Computed mean nearest-neighbour distance and formation energy across crystals that contain tellurium

For 14 crystals that contain tellurium, the table gives mean nearest-neighbour distance and formation energy. The values come from PBE+D3(BJ) calculations that I run in VASP 6.6.1. I include the mean atomic mass for comparison, but it comes straight from the formula, not from the calculations.

\begin{tabular}{lrrrr}
\hline
crystal & structure & mean nearest-neighbour distance (Å) & mean atomic mass (u) & formation energy (eV/atom) \\
\hline
GaBiTeSe2 & R3m & 2.796 & 113 & -0.312 \\
La4Te3S3 & R3m & 3.006 & 103 & -1.751 \\
ZrTiSn2Te8 & P2/m & 2.848 & 116 & -0.412 \\
Bi4TeSe2S3 & Cm & 2.852 & 122 & -0.366 \\
ZnTe & wurtzite & 2.635 & 96 & -0.374 \\
Zr2TeSe3 & P-3m1 & 2.736 & 91 & -1.224 \\
ScSbTe3 & R3m & 2.920 & 110 & -0.661 \\
NbSbTe4 & Pmn2\_1 & 2.876 & 121 & -0.140 \\
HgSnTeSe & R3m & 2.787 & 131 & -0.087 \\
TaWTe2Se2 & P-6m2 & 2.671 & 130 & -0.366 \\
BiPTe2 & P3m1 & 2.885 & 124 & 0.014 \\
TaTe2 & P6\_3mc & 2.785 & 145 & -0.323 \\
ScSbTeSe2 & P2/m & 2.747 & 90 & -0.832 \\
TaW3TeS7 & Cm & 2.440 & 90 & -0.880 \\
\hline
\end{tabular}

The formation energy is highest for BiPTe2, at 0.014 eV/atom, and lowest for La4Te3S3, at −1.751 eV/atom. I see a tendency for the mean atomic mass to be higher in crystals whose formation energy is higher. NbSbTe4 and TaWTe2Se2 go against this: NbSbTe4 has the higher formation energy (−0.140 eV/atom against −0.366 eV/atom), yet its mean atomic mass is lower, 121 u against 130 u. Averaged over the crystals that contain sulfur, 3 in all, the formation energy is −0.999 eV/atom. For the rest it is −0.429 eV/atom.